# Computed electronic permittivity and static permittivity for a set of crystals of space group C2/m

Using Quantum ESPRESSO 7.5, we computed the electronic permittivity and static permittivity of 6 crystals of space group C2/m at the PBE+D3(BJ) level. The results are listed in the table.

| crystal | electronic relative permittivity | static relative permittivity |
|---|---|---|
| CdHgCl4 | 3.86 | 8 |
| InAgCl4 | 3.62 | 7 |
| HgH4C4N2Cl2 | 3.59 | 7 |
| Mg2ZnCl6 | 3.13 | 7 |
| AlCl3 | 3.11 | 6 |
| Mg2CdCl6 | 3.11 | 6 |

The electronic permittivity and the static permittivity are positively correlated: where the electronic permittivity is higher, the static permittivity is usually higher too.